### Calculated Young's modulus and density of states near the Fermi level of crystals of the CsCl type

Here we look at 12 crystals of the CsCl type. Their Young's modulus and density of states near the Fermi level, given in the table, come from calculations with rev-vdW-DF2 carried out in CP2K 2026.2.

| crystal | Young's modulus (GPa) | DOS within 0.2 eV of the Fermi level (states/eV per atom) |
|---|---|---|
| ScCd | 84.70 | 1.081 |
| RuSi | 277.90 | 0.118 |
| AlRu | 271.09 | 0.812 |
| ZrZn | 122.80 | 0.291 |
| OsSi | 337.46 | 0.151 |
| ScAg | 80.88 | 0.822 |
| AlNi | 183.82 | 0.413 |
| HfRu | 261.86 | 0.231 |
| GaRu | 237.07 | 0.963 |
| LuZn | 96.38 | 0.872 |
| TiOs | 353.65 | 0.215 |
| ScAl | 101.39 | 0.422 |

The Young's modulus ranges from 80.88 GPa for ScAg up to 353.65 GPa for TiOs. If we order the crystals by density of states near the Fermi level, the Young's modulus mostly decreases along the list, so a higher density of states near the Fermi level tends to come with a lower Young's modulus.

One exception is AlRu compared with ZrZn. Its density of states near the Fermi level of 0.812 states/eV per atom exceeds the 0.291 states/eV per atom of ZrZn, while its Young's modulus of 271.09 GPa is higher than the 122.80 GPa of ZrZn. The 3 crystals that contain scandium have a mean Young's modulus of 88.99 GPa, while the others average 238.00 GPa.